### Table of bulk moduli for crystals of space group Pm

This table covers 17 crystals of space group Pm. Their bulk moduli were obtained from calculations with MACE-MPA-0 in MACE. The mean atomic mass is given by the composition alone and requires no calculation of the crystal.

```
crystal       bulk modulus (GPa)  mean atomic mass (u)
CoPtIr2Si4                 198.6                  93.8
HfSi5C6                    182.9                  32.6
Ti3WSi4                    163.2                  55.0
V3CoNi3Si                  187.4                  52.0
W2Mo2Si7Ge                 265.0                  69.1
Mg2ZnCdS4                   56.5                  44.3
AlGaIn4Sb6                  43.7                 107.2
HfCdFe2Re2                 172.8                 129.2
TaNb3O10                    36.7                  44.3
Ni3Pt3Si2Ge                179.0                  98.9
Ga3In3As4P2                 60.1                  76.3
Cd3Ni2Ag2Sn3                65.3                 102.6
AlGaIn6P8                   71.2                  64.6
HfTa3Si3Ge                 178.1                 109.8
Ti3IrSi4                   142.4                  56.0
Pt3IrSi3Ge                 195.9                 116.8
CoNi5PdIrSi8               164.1                  54.7
```

Of all entries, the highest bulk modulus belongs to W2Mo2Si7Ge (265.0 GPa) and the lowest bulk modulus to TaNb3O10 (36.7 GPa). No consistent trend connects the mean atomic mass with the bulk modulus in this table.